Films with (11-20) faces compared by mean nearest-neighbour distance and ionisation energy

Below, mean nearest-neighbour distance and ionisation energy for 17 films with (11-20) faces. All of it was calculated in VASP at the PBE level.

```
crystal            crystal structure                     film  mean nearest-neighbour distance (Å)  ionisation energy (eV)
NaCaLaI6(11-20)                 P312                   15.9 Å                                 3.11                   6.407
MnCdTe2(11-20)                   R3m                    6.9 Å                                 2.73                   4.664
ZnSiSb2(11-20)                  P3m1                    8.6 Å                                 2.58                   4.515
Cd5Se2S3(11-20)                  R3m                    6.4 Å                                 2.54                   5.798
GaAlAs2(11-20)                     –  10 Å, As at the surface                                 2.47                   5.140
Ga3SbAsP(11-20)                 P3m1                    6.2 Å                                 2.46                   4.995
NaS(11-20)                  P6_3/mmc                    4.5 Å                                 2.44                   3.874
GaAlP2(11-20)                   P3m1                    9.7 Å                                 2.35                   5.623
GaP(11-20)                  wurtzite                    3.9 Å                                 2.31                   5.780
Be2Cd2TeS3(11-20)               P3m1                    5.9 Å                                 2.27                   5.612
GaBSb2(11-20)                    R3m                    6.1 Å                                 2.26                   4.027
LaLuO3(11-20)                      –   8 Å, La at the surface                                 2.18                   4.174
InBP2(11-20)                    P3m1                    3.7 Å                                 2.04                   5.256
GaInN2(11-20)                   P3m1                    5.1 Å                                 1.96                   5.260
Al4C3(11-20)                    R-3m                    5.0 Å                                 1.96                   4.640
TeO3(11-20)                     R-3c                   12.6 Å                                 1.92                   8.587
GaBPN(11-20)                     R3m                    4.8 Å                                 1.70                   5.230
```

The ionisation energy spans from NaS(11-20), at 3.874 eV, to TeO3(11-20), at 8.587 eV. Plot mean nearest-neighbour distance against ionisation energy for this set and you get a scatter without an obvious trend. The ionisation energy barely separates GaAlAs2(11-20) (5.140 eV) from GaBPN(11-20) (5.230 eV). The mean nearest-neighbour distance does: 2.47 Å against 1.70 Å. Split the table: the 3 crystals that contain tellurium average 6.288 eV in ionisation energy, the remaining ones 5.051 eV.